**Calculated longitudinal speed of sound, formation energy, bulk modulus and Poisson's ratio for crystals that contain bismuth**

We start from a table of 13 crystals that contain bismuth. The columns give the longitudinal speed of sound, formation energy, bulk modulus and Poisson's ratio, which were obtained from MACE-MPA-0+D3(BJ) calculations run in MACE 0.3.16.

```
crystal      structure  longitudinal speed of sound (km/s)  formation energy (eV/atom)  bulk modulus (GPa)  Poisson's ratio
LaScAlBiO6          R3                               5.974                       -3.06                 145            0.270
KHf2BiO6          Amm2                               5.390                       -2.93                 140            0.276
ScAlBi2O6        P-6m2                               5.293                       -2.35                 139            0.353
ScAlBi2O6           R3                               4.953                       -2.46                 112            0.277
LaGaBi2O6           R3                               4.355                       -2.09                 107            0.355
La4Pt4BiSb3      P-43m                               3.663                       -1.12                  97            0.362
ScBi3O6             R3                               3.953                       -1.99                  97            0.381
La4Pt4Bi3Sb      P-43m                               3.580                       -1.05                  94            0.341
Na2BiSbO6           R3                               4.671                       -1.64                  77            0.297
BiAsTe2           P3m1                               3.003                       -0.10                  47            0.345
AlIn3Bi4          P3m1                               2.734                        0.12                  39            0.389
Bi5SbTe4S5          Cm                               2.807                       -0.34                  34            0.308
Bi5Sb3Se12          Pm                               2.728                       -0.38                  34            0.323
```

- Here the two properties run against each other: where the formation energy is higher, the longitudinal speed of sound is usually lower.
- An exception appears with BiAsTe2 and Bi5Sb3Se12. Although BiAsTe2 has the higher formation energy (-0.10 eV/atom against -0.38 eV/atom), its longitudinal speed of sound of 3.003 km/s is higher than the 2.728 km/s of Bi5Sb3Se12.
- If we sort by formation energy, AlIn3Bi4 comes out on top with 0.12 eV/atom and LaScAlBiO6 ends up last with -3.06 eV/atom.